Table of computed mean nearest-neighbour distance and density for elemental crystals

We compute the mean nearest-neighbour distance and density of 10 elemental crystals with SevenNet-l3i5, using SevenNet 0.13.0, and collect the results in the table below.

| crystal | mean nearest-neighbour distance (Å) | density (g/cm³) |
|---|---|---|
| Co (P4_132) | 2.388 | 8.744 |
| Cu (P6_3/mmc) | 2.554 | 8.955 |
| Ru (bcc) | 2.619 | 12.137 |
| Ge (I4_1/amd) | 2.691 | 6.254 |
| Al (I4_1/amd) | 2.730 | 2.324 |
| Pt (bcc) | 2.746 | 20.320 |
| Al (I-43d) | 2.794 | 2.522 |
| Al (P6_3/mmc) | 2.846 | 2.722 |
| Au (bcc) | 2.875 | 17.880 |
| Sn (diamond) | 2.881 | 5.353 |

The largest mean nearest-neighbour distance belongs to Sn (2.881 Å) and the smallest mean nearest-neighbour distance to Co (2.388 Å). The mean nearest-neighbour distance and the density show no clear relation in this table. The density separates Al (I4_1/amd) (2.324 g/cm³) from Pt (20.320 g/cm³), even though their mean nearest-neighbour distance nearly matches (2.730 Å and 2.746 Å).